**A table of minimum direct gaps for crystals of three elements**

Consider the 10 crystals of three elements in the table below, whose minimum direct gaps have been obtained from mBJ calculations run in VASP 6.6.1. We start from structures that had already been relaxed with r2SCAN. The mean atomic mass is simply obtained from the formula of each crystal, not from the calculations.

```
crystal                minimum direct gap (eV)  mean atomic mass (u)
ScAlO3 (Imma)                              4.7                    24
YAlO3 (Imma)                               5.6                    33
Y2Sc3N5 (C2/m)                             1.6                    38
LaAlO3 (Imma)                              4.4                    43
TaAlO4 (Cmc2_1)                            4.4                    45
AlIn2N3 (C2/m)                             2.4                    50
Sc2Hf2O7 (Fd-3m)                           4.0                    51
SrSnO3 (Imma)                              3.2                    51
GaIn3S4 (I-42m)                            0.7                    68
ScPdSb (half-Heusler)                      1.1                    91
```

Broadly speaking, the crystals with a higher mean atomic mass are those with a smaller minimum direct gap, though the link is a tendency rather than a rule. A case that runs against it is Sc2Hf2O7, whose mean atomic mass of 51 u exceeds the 38 u of Y2Sc3N5, while its minimum direct gap of 4.0 eV is larger than the value for Y2Sc3N5, 1.6 eV. The minimum direct gap is largest for YAlO3, at 5.6 eV, and smallest for GaIn3S4, at 0.7 eV. Taking the 6 crystals that contain oxygen as one group, we find a mean minimum direct gap of 4.4 eV, and for all other crystals 1.4 eV.